## Minimum direct gaps computed for crystals that contain tin

This file covers 12 crystals that contain tin. Their minimum direct gaps are results of calculations with PBEsol+D3(BJ) in GPAW, not measured values. The geometries used here were obtained from an earlier relaxation with r2SCAN+D3(BJ). The mean atomic mass is determined by the formula and is therefore independent of the method used.

```
crystal     structure  mean atomic mass (u)  minimum direct gap (eV)
GeSnBi4Se8         Cm                   119                      0.3
SnSe2       CdI2 type                    92                      1.0
Sn4Se7S            Pm                    88                      0.7
Sn2Se3S        P2_1/m                    84                      0.7
GeSn2Se5S          Cm                    82                      0.5
SnSeS              Cm                    77                      0.7
SnSeS            P3m1                    77                      0.9
Sn3Se2S4         C2/m                    71                      1.0
Sn2SeS3          P3m1                    69                      1.1
SnO            Pmn2_1                    67                      2.0
MgSn5O6            Cm                    59                      1.2
GeSnO3           C2/m                    48                      1.1
```

Values of the minimum direct gap lie between 0.3 eV, for GeSnBi4Se8, and 2.0 eV, for SnO. As a tendency, the mean atomic mass is lower for crystals whose minimum direct gap is larger. One case that departs from this is SnSe2, whose minimum direct gap of 1.0 eV exceeds the 0.7 eV of SnSeS (Cm), while its mean atomic mass of 92 u is higher than the 77 u of SnSeS (Cm). Separating the 9 crystals that contain selenium from the others gives mean values of the minimum direct gap of 0.8 eV and 1.4 eV, respectively.